Films with (11-20) faces: minimum direct gap, ionisation energy and electron affinity

The table listed the minimum direct gap, ionisation energy and electron affinity of 11 films with (11-20) faces, calculated with HSE06@PBE in GPAW. The crystal structures had been relaxed beforehand with LDA.

| crystal | crystal structure | film | minimum direct gap (eV) | ionisation energy (eV) | electron affinity (eV) |
|---|---|---|---|---|---|
| SrHfN2(11-20) | R-3m | 4.9 Å | 1.2 | 3.3 | 2.108 |
| In3AsP2(11-20) | P3m1 | 6.2 Å | 1.4 | 5.5 | 4.428 |
| BaCa2Sb2(11-20) | P-3m1 | 5.1 Å | 1.9 | 4.0 | 2.131 |
| ZnCdSe2(11-20) | R3m | 6.1 Å | 2.6 | 6.2 | 3.590 |
| Al2CO(11-20) | P-6m2 | 5.1 Å | 3.5 | 5.4 | 2.638 |
| CsICl2(11-20) | R-3m | 12.0 Å | 3.5 | 6.5 | 3.180 |
| MgZn3O4(11-20) | P3m1 | 6.4 Å | 3.6 | 7.3 | 3.676 |
| Mg2SeS(11-20) | R3m | 18.2 Å | 3.9 | 6.8 | 2.951 |
| LiGaO2(11-20) | R-3m | 7.2 Å | 4.3 | 7.1 | 2.841 |
| K2ICl(11-20) | R-3m | 11.4 Å | 4.7 | 6.0 | 1.324 |
| LiNbO3(11-20) | R3c | 10.1 Å | 5.1 | 8.1 | 3.060 |

LiNbO3(11-20) showed the largest minimum direct gap in the table (5.1 eV), while the smallest minimum direct gap, 1.2 eV, was found for SrHfN2(11-20). Crystals with a larger minimum direct gap tended to have a higher ionisation energy as well.

Not every crystal followed this tendency. K2ICl(11-20), with a minimum direct gap of 4.7 eV, had a larger minimum direct gap than MgZn3O4(11-20) (3.6 eV), yet its ionisation energy of 6.0 eV was lower than the 7.3 eV of MgZn3O4(11-20). For the 4 crystals that contain oxygen, the mean minimum direct gap came to 4.1 eV. The remaining crystals averaged 2.7 eV.